## Volume per atom and formation energy: calculated values for crystals that contain molybdenum

The table lists the volume per atom and formation energy of 10 crystals that contain molybdenum, calculated with MACE-MPA-0+D3(BJ) in MACE 0.3.16. No calculation is involved in the mean atomic mass, which follows from the composition given by the formula.

```
crystal    structure  volume per atom (Å³)  formation energy (eV/atom)  mean atomic mass (u)
MoTeSe         P-3m1                 22.47                       -0.46                   101
WMoTeSe3        P2/m                 21.70                       -0.52                   107
Mo2TeS3        P-6m2                 19.05                       -0.76                    69
WMoSe2S2          Cm                 19.00                       -0.80                    84
MoSeS             Cm                 18.87                       -0.84                    69
W3MoSe2S6         Cm                 18.51                       -0.87                    83
Mo2SeS3        P-3m1                 18.32                       -0.91                    61
Mo2SeS3       Pmn2_1                 18.29                       -0.91                    61
W2Mo2SeS7         Cm                 18.23                       -0.93                    72
WMo2S6            Cm                 17.60                       -0.98                    63
```

There is a general tendency for the formation energy to be higher where the volume per atom is larger. Of the crystals in the table, 3 contain tellurium. Their mean volume per atom is 21.07 Å³, against 18.40 Å³ for the remaining crystals.

These calculations say nothing about whether each crystal can be made. Some of the crystals exist only on paper.